Crystals of space group R32 that contain oxygen: calculated band gap and lattice parameter a

Calculated band gap and lattice parameter a are given below for 6 crystals of space group R32 that contain oxygen. All values were obtained with PBE+D3(BJ) using VASP 6.6.1.

```
crystal	band gap (eV)	a (Å)
KP2HO6	0.2	4.78
AgP2HO6	0.0	4.76
NaP2HO6	1.8	4.63
CuP2HO6	0.0	4.60
LiHN2O6	0.0	4.53
LiP2HO6	3.2	4.45
```

In this table there is no clear relation between the lattice parameter a and the band gap. Of the crystals listed, KP2HO6 has the largest lattice parameter a (4.78 Å) and LiP2HO6 the smallest (4.45 Å). The lattice parameter a increases steadily through LiP2HO6 4.45 Å, NaP2HO6 4.63 Å, KP2HO6 4.78 Å, where a single element is exchanged for the next one down the group.